### Crystals that contain iron and their calculated degree of spin polarisation near the Fermi level and shear modulus

The table below lists the degree of spin polarisation near the Fermi level and shear modulus of 14 crystals that contain iron, all calculated with r2SCAN in the unnamed plane-wave code. Whether every crystal listed here can be made is not something these calculations reveal, and some are known only as computed structures.

| crystal | degree of spin polarisation (%) | shear modulus (GPa) |
|---|---|---|
| Fe3As (Cu3Au type) | 19 | 67.16 |
| FeCu3Se2S2 (Cmm2) | 87 | 20.61 |
| Ba2Fe2Se2OF2 (I4/mmm) | 100 | 35.92 |
| Sr2FeBiO6 (Fm-3m) | 52 | 78.26 |
| MnFeNi6 (Fm-3m) | 38 | 106.31 |
| InFeCo2 (Heusler) | 49 | 74.68 |
| Fe6Ge2C (P-62m) | 44 | 76.33 |
| Sc2Zn4FeGe2 (I4/mmm) | 8 | 51.30 |
| Fe3As (P6_3/mmc) | 30 | 46.65 |
| FeRu2Sn (Heusler) | 19 | 100.99 |
| MnFePd6 (Fm-3m) | 43 | 65.83 |
| V2AlFe3 (P4/mmm) | 66 | 121.18 |
| AlFeAu2O4 (R-3m) | 41 | 62.28 |
| Fe6Ge2B (P-62m) | 69 | 84.56 |

The shear modulus ranges from 20.61 GPa for FeCu3Se2S2 up to 121.18 GPa for V2AlFe3. Within this set, knowing the shear modulus of a crystal says little about its degree of spin polarisation near the Fermi level.